Calculated static permittivity, refractive index and formation energy for a set of crystals that contain carbon

Gathered in the table are 18 crystals that contain carbon, together with their static permittivity, refractive index and formation energy as calculated with Quantum ESPRESSO 7.5 using PBEsol.

| crystal | static relative permittivity | long-wavelength refractive index | formation energy (eV/atom) |
|---|---|---|---|
| Li2CN2 (I4/mmm) | 5.2 | 1.66 | −0.720 |
| Li2CO3 (C2/c) | 5.5 | 1.56 | −1.972 |
| Si2CO6 (C2) | 5.7 | 1.67 | −2.209 |
| SrC2S2N2 (C2/c) | 7.0 | 1.89 | −0.464 |
| GeC5 (P3m1) | 8.3 | 2.71 | 0.742 |
| Mg2CdC3N6 (C2/m) | 9.8 | 1.97 | −0.433 |
| CaC2 (I4/mmm) | 10.0 | 2.05 | 0.073 |
| ZnCO3 (R-3c) | 10.2 | 1.87 | −1.499 |
| GeSiC2 (Cm) | 10.9 | 2.76 | 0.044 |
| GeC (wurtzite) | 11.0 | 2.83 | 0.368 |
| InSiCN (P3m1) | 11.5 | 2.70 | −0.123 |
| BaC2 (I4/mmm) | 11.8 | 1.90 | 0.159 |
| CdCN2 (R-3m) | 12.0 | 2.15 | 0.054 |
| LiAlC (half-Heusler) | 12.5 | 2.70 | −0.137 |
| SiSn3C4 (P-43m) | 13.1 | 3.04 | 0.560 |
| LaCN2Cl (P2_1/m) | 13.8 | 2.21 | −1.333 |
| LiBC (P6_3/mmc) | 17.1 | 3.46 | −0.399 |
| Al4C3 (R-3m) | 17.3 | 2.85 | −0.104 |

Li2CO3 has the lowest refractive index in the table, 1.56, whereas that of LiBC, 3.46, is the highest. On the whole, the refractive index and the static permittivity rise together: where the refractive index is higher, the static permittivity is usually higher too. A counterexample is provided by GeC5, whose refractive index is higher than that of BaC2 (2.71 against 1.90) while its static permittivity is lower (8.3 against 11.8).